Density, mean nearest-neighbour distance and minimum direct gap of crystals that contain germanium: calculated values

This table collects density, mean nearest-neighbour distance and minimum direct gap for 9 crystals that contain germanium, all obtained from rSCAN calculations in VASP 6.6.1.

| crystal | structure | density (g/cm³) | mean nearest-neighbour distance (Å) | minimum direct gap (eV) |
|---|---|---|---|---|
| GeO2 | P3_121 | 4.3 | 1.7419 | 4.157 |
| CaGeO3 | R-3c | 3.7 | 1.8429 | 3.393 |
| TiGeO4 | Cmmm | 5.1 | 1.9112 | 1.641 |
| GeSnO3 | cubic perovskite | 6.2 | 2.1714 | 2.729 |
| SiGe | R-3m | 3.9 | 2.3752 | 1.198 |
| SiGe | Pmma | 3.9 | 2.3867 | 0.797 |
| Hg4GeS6 | Cc | 6.6 | 2.3907 | 0.603 |
| TiPtGe | half-Heusler | 10.0 | 2.5758 | 1.942 |
| HfPtGe | half-Heusler | 12.9 | 2.6537 | 1.579 |

The mean nearest-neighbour distance ranges from 1.7419 Å for GeO2 to 2.6537 Å for HfPtGe. Sorting by mean nearest-neighbour distance shows a tendency: a larger mean nearest-neighbour distance is usually paired with a higher density. The tendency does not hold for SiGe (Pmma) and TiGeO4. Although SiGe (Pmma) has the larger mean nearest-neighbour distance, 2.3867 Å against 1.9112 Å, its density of 3.9 g/cm³ is lower than the 5.1 g/cm³ of TiGeO4.